Volume per atom and density of states at the Fermi level in a set of elemental crystals

Listed here are 8 elemental crystals together with their volume per atom and density of states at the Fermi level. The values come from MS2 calculations run in GPAW.

```json
[
  {"crystal": "Pt", "structure": "fcc", "volume per atom (Å³)": 14.93, "DOS at the Fermi level (states/eV per atom)": 1.92},
  {"crystal": "Ti", "structure": "fcc", "volume per atom (Å³)": 17.24, "DOS at the Fermi level (states/eV per atom)": 1.54},
  {"crystal": "Mo", "structure": "hcp", "volume per atom (Å³)": 15.78, "DOS at the Fermi level (states/eV per atom)": 1.20},
  {"crystal": "Mo", "structure": "fcc", "volume per atom (Å³)": 15.69, "DOS at the Fermi level (states/eV per atom)": 1.18},
  {"crystal": "Pt", "structure": "bcc", "volume per atom (Å³)": 15.09, "DOS at the Fermi level (states/eV per atom)": 0.90},
  {"crystal": "Ti", "structure": "hcp", "volume per atom (Å³)": 17.21, "DOS at the Fermi level (states/eV per atom)": 0.82},
  {"crystal": "Ti", "structure": "P6/mmm", "volume per atom (Å³)": 16.96, "DOS at the Fermi level (states/eV per atom)": 0.61},
  {"crystal": "Mo", "structure": "bcc", "volume per atom (Å³)": 15.49, "DOS at the Fermi level (states/eV per atom)": 0.57}
]
```

Among these crystals, Pt (fcc) has the highest density of states at the Fermi level (1.92 states/eV per atom) and Mo (bcc) the lowest (0.57 states/eV per atom). The volume per atom does not follow the density of states at the Fermi level in any clear way across this set.